## Computed mean nearest-neighbour distance and band gap for a set of crystals that contain sodium

Calculated values (vdW-DF-cx, VASP 6.6.1) of the mean nearest-neighbour distance and band gap are tabulated for 9 crystals that contain sodium.

| crystal | structure | mean nearest-neighbour distance (Å) | band gap (eV) |
|---|---|---|---|
| NaN3 | C2/m | 1.51 | 4.0 |
| NaZnCO3F | P-6m2 | 1.64 | 2.0 |
| Na2S3 | Cmc2_1 | 2.43 | 1.2 |
| Na4SeS5 | Cm | 2.48 | 1.0 |
| Na2Se2S | Cmc2_1 | 2.55 | 0.6 |
| Na4Se5S | Cm | 2.62 | 0.6 |
| Na2Se3 | Cmc2_1 | 2.70 | 0.5 |
| NaAg2 | cubic Laves | 2.95 | 0.0 |
| NaIn3 | Cu3Au type | 3.29 | 0.0 |

Crystals with a larger mean nearest-neighbour distance mostly have a smaller band gap.